Computed values of band gap and formation energy across crystals of space group R3m that contain lead

This section reports calculated band gap and formation energy for 8 crystals of space group R3m that contain lead. All values were obtained with PBEsol as implemented in Quantum ESPRESSO.

```
crystal      band gap (eV)  formation energy (eV/atom)
Cd3PbSe4             0.882                       -0.47
CdPb3Se3S            0.344                       -0.52
Hg3PbS4              0.213                       -0.20
GeSnPb12             0.000                        0.30
SiPb2C2              0.000                        1.34
Si3Ge2PbC2           0.000                        0.20
Si3Sn2Pb2C3          0.000                        0.35
Ge2SnPb5C2           0.000                        0.84
```

As a rule, the crystals whose formation energy is higher are those whose band gap is smaller. The tendency is not without exceptions. Not every pair follows the trend, however. Cd3PbSe4 has a higher formation energy than CdPb3Se3S, with -0.47 eV/atom compared with -0.52 eV/atom, but its band gap of 0.882 eV is larger than the 0.344 eV of CdPb3Se3S. The highest formation energy in the table belongs to SiPb2C2 (1.34 eV/atom), the lowest to CdPb3Se3S (-0.52 eV/atom).